# Calculated band gaps for crystals of space group P4_12_12

Using GPAW 26.7.0, the band gaps of the 8 crystals of space group P4_12_12 collected in this table were computed with HSE06@PBE. Prior to computing the properties, each structure was relaxed with PBE. Unlike the other columns, the mean atomic mass comes from the formula alone, not from the calculations.

| crystal | mean atomic mass (u) | band gap (eV) |
|---|---|---|
| LiAlO2 | 16.48 | 6.30 |
| LiGaO2 | 27.17 | 4.83 |
| SeO2 | 36.99 | 3.40 |
| SnF2 | 52.24 | 4.15 |
| TeO2 | 53.20 | 3.88 |
| BaPt2S3 | 103.95 | 1.96 |
| BaPt2Se3 | 127.40 | 1.63 |
| BaPt2Te3 | 151.72 | 1.39 |

Of all entries, BaPt2Te3 has the smallest band gap at 1.39 eV, whereas LiAlO2 reaches 6.30 eV, the largest band gap listed. Crystals with a higher mean atomic mass tend to have a smaller band gap. This does not hold for SnF2 compared with SeO2. With a higher mean atomic mass, 52.24 u versus 36.99 u, SnF2 nonetheless has a larger band gap, 4.15 eV versus 3.40 eV. The series BaPt2S3 1.96 eV, BaPt2Se3 1.63 eV, BaPt2Te3 1.39 eV shows a steady fall of the band gap as one element is exchanged for those below it in its group. The 3 crystals that contain platinum have a mean band gap of 1.66 eV, compared with 4.51 eV for the rest.